Computed values of surface energy and mean nearest-neighbour distance across films with (111) faces

The table below lists the surface energy and mean nearest-neighbour distance of 8 films with (111) faces, calculated with PET-MAD-S 1.6+D3(BJ) in UPET.

| crystal | crystal structure | film | surface energy (J/m²) | mean nearest-neighbour distance (Å) |
|---|---|---|---|---|
| Ag2O(111) | Pn-3m | 8.1 Å | 0.827 | 2.06 |
| Li2S(111) | antifluorite | 6.6 Å | 0.589 | 2.41 |
| SrF2(111) | fluorite | 6.6 Å | 0.541 | 2.47 |
| Mg2Ge(111) | antifluorite | 14.8 Å | 0.867 | 2.72 |
| Li2Te(111) | antifluorite | 3.7 Å | 0.380 | 2.72 |
| Cs2SnBr6(111) | Fm-3m | 6.2 Å | 0.153 | 2.87 |
| CaCl2(111) | fluorite | 7.6 Å | 0.318 | 2.89 |
| Cs2SnI6(111) | Fm-3m | 20.0 Å | 0.140 | 3.13 |

The highest surface energy in the table belongs to Mg2Ge(111) (0.867 J/m²), the lowest to Cs2SnI6(111) (0.140 J/m²). Crystals with a higher surface energy tend to have a smaller mean nearest-neighbour distance, although the relation is not strict. The tendency does not hold for Mg2Ge(111) and Li2S(111): with 0.867 J/m² the surface energy of Mg2Ge(111) is higher than the 0.589 J/m² of Li2S(111), while the mean nearest-neighbour distance of Mg2Ge(111), 2.72 Å, is larger than that of Li2S(111), 2.41 Å.